For 16 crystals that contain tin, density and mean nearest-neighbour distance as calculated with PBEsol using VASP 6.6.1.

| crystal | structure | density (g/cm³) | mean nearest-neighbour distance (Å) |
|---|---|---|---|
| Sc9InSn2B3 | P-3m1 | 4.4 | 2.496 |
| InAg2Sn | P2_1/m | 8.9 | 2.875 |
| NbSnS2 | P6_3/mmc | 5.6 | 2.536 |
| Ga3Sn5 | R-3m | 7.0 | 3.216 |
| SiSnSe4 | P2_1/c | 5.5 | 2.506 |
| SrSnPb2 | P4/mmm | 8.8 | 3.455 |
| In2AuSn2Sb | R3m | 8.1 | 2.901 |
| ZnSn2Pb3Te6 | P4mm | 7.5 | 3.015 |
| Cd2Sn2TeSe2S | Pmm2 | 6.5 | 2.850 |
| NiCu4Au3Sn4 | Amm2 | 11.3 | 2.595 |
| NiCu2SnS4 | I-4 | 4.9 | 2.237 |
| GeSnSe2 | Cmc2_1 | 5.9 | 2.691 |
| SiSnC | C2/m | 5.2 | 1.896 |
| SnO2 | Cc | 3.8 | 1.947 |
| Ta3Mn3Sn2 | P-6m2 | 12.1 | 2.691 |
| AgPd2Sn | Heusler | 11.2 | 2.768 |

Mostly, a crystal with a larger mean nearest-neighbour distance also has a higher density. Ga3Sn5 and Ta3Mn3Sn2 go against this. Ga3Sn5 has the larger mean nearest-neighbour distance (3.216 Å against 2.691 Å) but a lower density (7.0 g/cm³ against 12.1 g/cm³). SrSnPb2 has the largest mean nearest-neighbour distance (3.455 Å), and SiSnC has the smallest mean nearest-neighbour distance (1.896 Å).